### Overview of surface energy and minimum direct gap for films with (010) faces

The table below lists the surface energy and minimum direct gap of 10 films with (010) faces, all calculated with PBE in Quantum ESPRESSO.

| crystal | crystal structure | film | surface energy (J/m²) | minimum direct gap (eV) |
|---|---|---|---|---|
| YTaO4(010) | C2/c | 11.1 Å | 1.26 | 3.8 |
| LaLuO3(010) | P2_1/m | 3.8 Å | 0.81 | 3.4 |
| HfTiO4(010) | Pc | 5.0 Å | 0.68 | 3.4 |
| NbBiO4(010) | P2/c | 5.7 Å | 0.31 | 3.0 |
| Mg2TeS(010) | Cm | 8.7 Å | 0.31 | 2.4 |
| La4S5O(010) | Cm | 6.4 Å | 0.66 | 2.1 |
| GeSnN2(010) | Ima2 | 7.8 Å | 0.94 | 1.9 |
| Sb2Te2Se(010) | Cm | 4.2 Å | 0.13 | 1.6 |
| ZnCd3Te2Se2(010) | Cm | 6.6 Å | 0.23 | 1.5 |
| BiSbTe2S(010) | C2/m | 8.4 Å | 0.19 | 1.0 |

On the whole, the surface energy and the minimum direct gap go up together: a higher surface energy tends to come with a larger minimum direct gap. GeSnN2(010) and NbBiO4(010) go the other way. Although the surface energy of GeSnN2(010) (0.94 J/m²) is higher than that of NbBiO4(010) (0.31 J/m²), the minimum direct gap of GeSnN2(010) (1.9 eV) is smaller than that of NbBiO4(010) (3.0 eV). The minimum direct gap ranges from 1.0 eV for BiSbTe2S(010) up to 3.8 eV for YTaO4(010). Crystals that contain oxygen (5 of them) have a mean minimum direct gap of 3.1 eV, compared with 1.7 eV for the others.